This table gives calculated band gap and lattice parameter a for 9 crystals of space group P-6m2 that contain oxygen. The calculations used SCAN and were run in VASP 6.6.1.

| crystal | band gap (eV) | a (Å) |
|---|---|---|
| Sc2AlInO6 | 2.98 | 3.39 |
| LuSc2AlO6 | 3.96 | 3.42 |
| YSc2AlO6 | 3.92 | 3.46 |
| Sc2AlBiO6 | 2.33 | 3.56 |
| La2YAlO6 | 3.94 | 3.80 |
| La2AlBiO6 | 2.55 | 3.87 |
| KCdCO3F | 2.55 | 5.04 |
| KCdCClO3 | 2.09 | 5.09 |
| KCdHCO3 | 1.89 | 5.28 |

Across the table, the band gap is usually smaller where the lattice parameter a is larger. Compared with Sc2AlInO6, La2YAlO6 has a larger lattice parameter a (3.80 Å versus 3.39 Å) but a larger band gap (3.94 eV versus 2.98 eV), contrary to the general pattern. At 5.28 Å, KCdHCO3 has the largest lattice parameter a in the table, and Sc2AlInO6, at 3.39 Å, has the smallest.